**Sheets that contain palladium: calculated mean nearest-neighbour distance, work function and energy above the bulk**

The table below lists the mean nearest-neighbour distance, work function and energy above the bulk of 6 sheets that contain palladium, all calculated with rev-vdW-DF2 in VASP.

| crystal | form | mean nearest-neighbour distance (Å) | work function (eV) | energy above the bulk (J/m²) |
|---|---|---|---|---|
| PdWO4 | single layer | 1.95 | 6.705 | 0.32 |
| PdBr2 | 3 layers | 2.64 | 5.649 | 0.36 |
| Ta2PdSe6 | single layer | 2.54 | 5.281 | 0.36 |
| Ta2PdS6 | 2 layers | 2.41 | 5.682 | 0.38 |
| TaNbPdS6 | 2 layers | 2.41 | 5.783 | 0.38 |
| Nb2PdS6 | 2 layers | 2.41 | 5.765 | 0.40 |

Of all the crystals listed, PdWO4 has the largest work function (6.705 eV) and Ta2PdSe6 the smallest (5.281 eV). On the whole, crystals with a larger work function have a smaller mean nearest-neighbour distance, though there are exceptions. The tendency does not always hold. For PdBr2 the work function is 5.649 eV, for Ta2PdSe6 it is 5.281 eV. The mean nearest-neighbour distance of PdBr2 is 2.64 Å, which is larger than the 2.54 Å of Ta2PdSe6. Among the crystals, 3 contain tantalum. Their mean work function is 5.582 eV, whereas that of the others is 6.040 eV.